**Films with (100) faces and their calculated electron affinity, mean nearest-neighbour distance and surface energy**

Let's start with the table. It holds the electron affinity, mean nearest-neighbour distance and surface energy of 7 films with (100) faces, all computed with PBEsol in GPAW.

| crystal | crystal structure | film | electron affinity (eV) | mean nearest-neighbour distance (Å) | surface energy (J/m²) |
|---|---|---|---|---|---|
| SrAgSF(100) | P4/nmm | 6.1 Å | 3.049 | 2.429 | 0.825 |
| AlInO3(100) | C2/m | 12.6 Å | 4.200 | 1.854 | 0.499 |
| Cd3Te2Se(100) | Imm2 | 4.5 Å | 3.519 | 2.627 | 0.247 |
| Zn3TeSeS(100) | Imm2 | 8.1 Å | 3.740 | 2.375 | 0.370 |
| Ga5SbAs4(100) | Imm2 | 8.2 Å | 4.004 | 2.470 | 0.643 |
| GaIn2As3(100) | Imm2 | 4.2 Å | 3.624 | 2.482 | 0.484 |
| HfGeO4(100) | Cmmm | 13.0 Å | 6.811 | 1.913 | 1.011 |

The mean nearest-neighbour distance spans from 1.854 Å for AlInO3(100) up to 2.627 Å for Cd3Te2Se(100). Roughly speaking, the crystals with the larger electron affinity are the ones with the smaller mean nearest-neighbour distance, though there are exceptions. GaIn2As3(100) and SrAgSF(100) go against the trend. GaIn2As3(100) has the larger electron affinity of the two (3.624 eV versus 3.049 eV), but its mean nearest-neighbour distance of 2.482 Å is larger than the 2.429 Å we get for SrAgSF(100).